The entries in the table are the effective electron mass, effective hole mass and band gap of 9 crystals that contain bromine, computed with PBE in SIESTA 5.4.2. These calculations start from structures relaxed with PBEsol, not with the method used for the properties themselves.

| crystal | electron mass (mₑ) | hole mass (mₑ) | band gap (eV) |
|---|---|---|---|
| K5Br2Cl3 (Immm) | 0.42 | 1.87 | 4.9 |
| NaLiB2Br8 (Amm2) | 1.41 | 3.71 | 4.6 |
| K2ScTlBr6 (Fm-3m) | 1.16 | 0.59 | 2.8 |
| LiAgBrCl (P3m1) | 0.35 | 1.27 | 2.4 |
| Rb2Pb2IBr2Cl3 (Pmm2) | 0.23 | 0.21 | 1.7 |
| CsRbPb2IBr2Cl3 (Pmm2) | 0.24 | 0.20 | 1.6 |
| NaAg2IBr2 (P3m1) | 0.23 | 0.80 | 1.6 |
| Cs2Pb2IBr2Cl3 (Pmm2) | 0.26 | 0.20 | 1.6 |
| Cs2Pb2I3Br3 (Pmmm) | 0.15 | 0.12 | 1.2 |

The largest effective electron mass in the table belongs to NaLiB2Br8 (1.41 mₑ), the smallest to Cs2Pb2I3Br3 (0.15 mₑ). On the whole, the effective electron mass is larger where the band gap is larger.

Rb2Pb2IBr2Cl3 and Cs2Pb2IBr2Cl3 show that the rule can fail. The band gap is larger for Rb2Pb2IBr2Cl3 (1.7 eV) than for Cs2Pb2IBr2Cl3 (1.6 eV), whereas the effective electron mass is smaller for Rb2Pb2IBr2Cl3 (0.23 mₑ) than for Cs2Pb2IBr2Cl3 (0.26 mₑ). Taking the 5 crystals that contain iodine as one group and the rest as another, the mean effective electron mass comes to 0.22 mₑ and 0.83 mₑ. We should keep in mind that PBE usually gives band gaps smaller than the measured values.